The density of states near the Fermi level and work function in this table came from PBEsol calculations run in SIESTA, one for each of the 11 films with (010) faces. Before any of this, the crystal structures had been relaxed with PBE.

| crystal | crystal structure | film | DOS within 0.2 eV of the Fermi level (states/eV per atom) | work function (eV) |
|---|---|---|---|---|
| NiPtSiGe(010) | Pmc2_1 | 18.0 Å | 0.408 | 4.606 |
| PdPtSiGe(010) | P2_1/m | 5.4 Å | 0.441 | 4.592 |
| NiGe(010) | Pmmn | 10.1 Å | 0.412 | 4.466 |
| TiTaSiGe(010) | Cm | 3.6 Å | 1.044 | 3.880 |
| HfTiC2(010) | Pmmn | 4.5 Å | 0.159 | 3.397 |
| Pt2SiGe(010) | Pmc2_1 | 6.1 Å | 0.535 | 4.761 |
| TiW(010) | Cmmm | 6.8 Å | 1.591 | 4.270 |
| Al3Cu4AgPt2(010) | Cm | 8.4 Å | 0.380 | 4.498 |
| Fe4Ni(010) | Fmmm | 4.0 Å | 1.162 | 4.539 |
| NbPt2(010) | Immm | 8.0 Å | 0.766 | 4.427 |
| ZrTi2N3(010) | Immm | 6.6 Å | 0.407 | 2.626 |

TiW(010) stood out with the highest density of states near the Fermi level of the set, 1.591 states/eV per atom, and HfTiC2(010) with the lowest density of states near the Fermi level, 0.159 states/eV per atom. Knowing the density of states near the Fermi level of a crystal in this set told us little about its work function. With almost equal densities of states near the Fermi level (0.412 states/eV per atom for NiGe(010), 0.407 states/eV per atom for ZrTi2N3(010)), the two still differed clearly in work function, 4.466 eV against 2.626 eV.